This table gives calculated maximum shift of a host atom, outward shift of the neighbours and defect formation energy for 13 point defects in crystals that contain tellurium. All values come from rev-vdW-DF2 calculations that we run in VASP.

| crystal | crystal structure | defect | max. shift of a host atom (Å) | mean outward shift of neighbours (Å) | defect formation energy (eV) |
|---|---|---|---|---|---|
| Nb2W2Te3Se5 | P3m1 | Nb vacancy (next to 6 Se), cell of 35 atoms | 0.068 | -0.016 | 4.6 |
| W3MoTe2Se6 | P-6m2 | Mo-on-Te antisite, cell of 36 atoms | 0.191 | -0.178 | 3.6 |
| WMoTe2SeS | P3m1 | S vacancy (next to 3 Mo), cell of 35 atoms | 0.382 | 0.235 | 3.4 |
| W4TeSe7 | P3m1 | W vacancy (site 1 of 4), cell of 35 atoms | 0.198 | -0.066 | 3.1 |
| WMoTe4 | P-6m2 | Te vacancy (next to 3 Mo), cell of 23 atoms | 0.099 | -0.079 | 2.9 |
| MoTeSe | P-3m1 | Te vacancy, cell of 23 atoms | 0.088 | -0.060 | 2.5 |
| TaMoTeSe3 | P3m1 | Mo-on-Te antisite, cell of 24 atoms | 0.311 | -0.132 | 2.3 |
| MoTe2 | P6_3/mmc | Mo vacancy, +2% biaxial strain in the (0001) plane, cell of 23 atoms | 0.062 | -0.044 | 2.3 |
| GeBiSb3Te7 | P3m1 | Sb vacancy (site 3 of 3), cell of 35 atoms | 0.209 | -0.035 | 1.6 |
| TiTe2 | CdI2 type | Ti vacancy, cell of 26 atoms | 0.089 | -0.047 | 1.2 |
| VFeTe4 | P-6m2 | Fe vacancy, cell of 23 atoms | 0.246 | -0.004 | 0.8 |
| GeBi2Sb2Te7 | P3m1 | Bi-on-Sb antisite (site 1 of 2), cell of 36 atoms | 0.067 | 0.050 | -0.2 |
| PtSnTe4 | P2/m | Pt-on-Sn antisite, cell of 24 atoms | 0.264 | -0.248 | -0.5 |

The maximum shift of a host atom ranges from 0.062 Å for the Mo vacancy in MoTe2 up to 0.382 Å for the S vacancy in WMoTe2SeS. Sorting the crystals by maximum shift of a host atom does not bring the outward shift of the neighbours into any clear order. The defects are neutral, and their energies are for atoms exchanged with the pure elements.